Listed are 7 films with (11-20) faces that contain silver with their surface energy and maximum atomic spin moment, as calculated with PBE in VASP 6.6.1.

| crystal | crystal structure | film | surface energy (J/m²) | max. spin moment of an atom (μB) |
|---|---|---|---|---|
| AlCoAg(11-20) | P3m1 | 4.2 Å | 1.2 | 1.623 |
| CoAg(11-20) | R-3m | 4.1 Å | 1.2 | 1.932 |
| NiAg(11-20) | WC type | 9.6 Å | 1.0 | 0.463 |
| CrAgS2(11-20) | R3m | 5.3 Å | 0.6 | 2.991 |
| GdAgS2(11-20) | R3m | 8.8 Å | 0.4 | 6.784 |
| CrAgTe2(11-20) | R3m | 8.2 Å | 0.3 | 3.222 |
| CrAgSe2(11-20) | R3m | 3.8 Å | 0.3 | 3.021 |

A higher surface energy generally goes with a smaller maximum atomic spin moment in this set. An exception: the surface energy of CoAg(11-20) is higher than that of NiAg(11-20) (1.2 J/m² against 1.0 J/m²), whereas its maximum atomic spin moment is larger (1.932 μB against 0.463 μB). The largest maximum atomic spin moment is found for GdAgS2(11-20) and the smallest maximum atomic spin moment for NiAg(11-20), at 6.784 μB and 0.463 μB.